The table below lists 13 point defects in crystals that contain phosphorus with their maximum shift of a host atom and defect formation energy. All values were calculated with PBEsol in VASP.

| crystal | crystal structure | defect | max. shift of a host atom (Å) | defect formation energy (eV) |
|---|---|---|---|---|
| GaAlP2 | P3m1 | P-on-Al antisite, cell of 36 atoms | 0.088 | 2.8 |
| Tl2Pt10AsP | Pmmm | Pt interstitial, cell of 29 atoms | 0.322 | 2.6 |
| Al3Ga2AsP4 | R3m | As-on-Al antisite (site 3 of 3), cell of 30 atoms | 0.126 | 2.6 |
| Al5SbAs2P2 | Imm2 | Sb-on-Al antisite (next to 4 As), cell of 30 atoms | 0.301 | 2.5 |
| Ga3InAsP3 | P3m1 | As-on-Ga antisite (next to 3 As and 1 P), cell of 32 atoms | 0.142 | 2.0 |
| Ga4In2As3P3 | Cm | As-on-In antisite (next to 2 As and 2 P), cell of 24 atoms | 0.173 | 1.4 |
| Al2InAuP4 | Pmm2 | P vacancy (next to 2 Al and 2 Au), cell of 31 atoms | 0.716 | 1.4 |
| Al4PN3 | P3m1 | Li interstitial, cell of 33 atoms | 0.328 | 1.1 |
| ScAlAsP | Pmn2_1 | P interstitial, cell of 33 atoms | 0.665 | 0.9 |
| In3SbP2 | I-4m2 | Sb-on-P antisite, cell of 30 atoms | 0.248 | 0.3 |
| AlIn2P2N | P3m1 | N-on-P antisite (next to 1 Al and 3 In), cell of 24 atoms | 0.451 | −0.1 |
| Al4GaAs2P3 | R3m | P-on-As antisite (next to 1 Al and 3 Ga), cell of 30 atoms | 0.069 | −0.2 |
| Ga4Sb2AsP | P3m1 | As-on-Sb antisite (site 2 of 2), cell of 32 atoms | 0.190 | −0.5 |

The defect formation energy does not follow the maximum shift of a host atom in any clear way in this set. The highest defect formation energy in the table belongs to the P-on-Al antisite in GaAlP2, with 2.8 eV, and the lowest to the As-on-Sb antisite in Ga4Sb2AsP, with −0.5 eV. A similar maximum shift of a host atom does not guarantee a similar defect formation energy. The Pt interstitial in Tl2Pt10AsP and the Li interstitial in Al4PN3 have 0.322 Å and 0.328 Å, but 2.6 eV and 1.1 eV. These are neutral defects. Their energies are calculated for atoms exchanged with the pure elements.